## Density, minimum optical phonon frequency, maximum zone-centre phonon frequency without LO shift and volume per atom of crystals of two elements

The table below lists the density, minimum optical phonon frequency, maximum zone-centre phonon frequency without LO shift and volume per atom of 8 crystals of two elements. All values were calculated with PET-MAD-S 1.6 in UPET.

```
crystal     structure  density (g/cm³)  min. optical phonon at Γ (cm⁻¹)  max. phonon at Γ, no LO shift (cm⁻¹)  volume per atom (Å³)
Cd2Pt    antifluorite             10.7                              125                                 136.2                 21.71
ZrAl3          I4/mmm              4.1                              120                                 332.0                 17.30
Ge3N4          P6_3/m              5.3                              106                                 899.2                 12.31
AgMo3            P2/m             10.3                               99                                 253.7                 15.99
MgZr3          I4/mmm              5.4                               83                                 244.7                 22.77
SnP3             R-3m              4.2                               76                                 387.8                 20.86
Si5Sn3            R3m              4.1                               47                                 458.7                 25.39
SrIr2     cubic Laves             13.7                              -31                                 169.5                 19.09
```

Crystals with a higher density mostly have a lower maximum zone-centre phonon frequency without LO shift, although this is a tendency and not a strict rule. Ge3N4 departs from this tendency: its density is higher than that of ZrAl3 (5.3 g/cm³ against 4.1 g/cm³), yet its maximum zone-centre phonon frequency without LO shift is higher (899.2 cm⁻¹ against 332.0 cm⁻¹). Some of the phonon frequencies in the table are listed as negative numbers. These represent imaginary frequencies, and they show that the structure is not stable in the form given here.